## Crystals of three elements: calculated Fermi velocity and maximum atomic spin moment

The table that follows reports the Fermi velocity and maximum atomic spin moment of 9 crystals of three elements, each calculated with PBE+U in the unnamed plane-wave code. The crystal structures used here had been relaxed beforehand with a different method, PBEsol.

| crystal | structure | mean Fermi velocity (×10⁵ m/s) | max. spin moment of an atom (μB) |
|---|---|---|---|
| TmInCu2 | Heusler | 1.360 | 1.48 |
| ErNbC2 | R-3m | 5.222 | 2.98 |
| TmInAg2 | Heusler | 1.510 | 1.36 |
| ErTaC2 | R-3m | 5.600 | 2.98 |
| DyPtBi | half-Heusler | 0.507 | 4.82 |
| ErVC2 | R-3m | 4.571 | 2.98 |
| TmInAu2 | Heusler | 8.889 | 1.04 |
| TmInFe2 | Heusler | 1.459 | 2.27 |
| ErZrC2 | R-3m | 6.667 | 2.99 |

The data give no clear sign that the maximum atomic spin moment depends on the Fermi velocity in this set. In the series TmInCu2 1.360 ×10⁵ m/s, TmInAg2 1.510 ×10⁵ m/s, TmInAu2 8.889 ×10⁵ m/s, where one element is replaced by the next one down its group, the Fermi velocity rises at each step.